Listed below are the maximum zone-centre phonon frequency without LO shift and minimum optical phonon frequency of 10 crystals that contain tellurium. The values were calculated with UPET at the PET-OMat-S+D3(BJ) level.

```
crystal      structure  max. phonon at Γ, no LO shift (cm⁻¹)  min. optical phonon at Γ (cm⁻¹)
MnBi2Te2Se2       R-3m                                   162                            31.84
In4TeSeS2         P3m1                                   259                            13.49
GaSbTe2S           R3m                                   224                            36.82
In6Te4Se3S2         Cm                                   330                            26.92
Mo4Te3Se4S        P3m1                                   423                            18.04
WMoTeS3             Pm                                   428                           121.45
CdTe          wurtzite                                   148                            24.60
Al8Te2Se3S3       P3m1                                   458                            15.59
As2Te2Se           R3m                                   226                            33.69
Sc6Te7Se2         C2/m                                   263                            57.51
```

The highest minimum optical phonon frequency is found for WMoTeS3 (121.45 cm⁻¹), the lowest for In4TeSeS2 (13.49 cm⁻¹). For the crystals considered here, minimum optical phonon frequency and maximum zone-centre phonon frequency without LO shift vary largely independently of each other. The 7 crystals that contain selenium show a mean minimum optical phonon frequency of 28.15 cm⁻¹, compared with 60.96 cm⁻¹ for the remaining ones.